# Crystals that contain tin: band gap, formation energy and effective electron mass

The table below lists the band gap, formation energy and effective electron mass of 6 crystals that contain tin, as calculated with rVV10 in VASP.

| crystal | band gap (eV) | formation energy (eV/atom) | electron mass (mₑ) |
|---|---|---|---|
| PtSn3S8 (P-3m1) | 0.57 | −0.476 | 0.6 |
| ZrSn3S8 (P-3m1) | 0.88 | −0.787 | 0.5 |
| MgSn3O4 (Amm2) | 0.97 | −1.706 | 0.3 |
| Ge2SnPbSe3S (Cm) | 0.73 | −0.403 | 0.3 |
| SnO (Cmce) | 1.33 | −1.348 | 0.3 |
| SnPbSeS (Pmn2_1) | 0.38 | −0.566 | 0.3 |

- SnO is found to have the largest band gap in the table (1.33 eV), while SnPbSeS has the smallest (0.38 eV).
- Crystals with a higher formation energy mostly have a smaller band gap.
- An exception is found in Ge2SnPbSe3S and SnPbSeS: Ge2SnPbSe3S has the higher formation energy of the two (−0.403 eV/atom against −0.566 eV/atom), yet its band gap is larger than that of SnPbSeS (0.73 eV against 0.38 eV).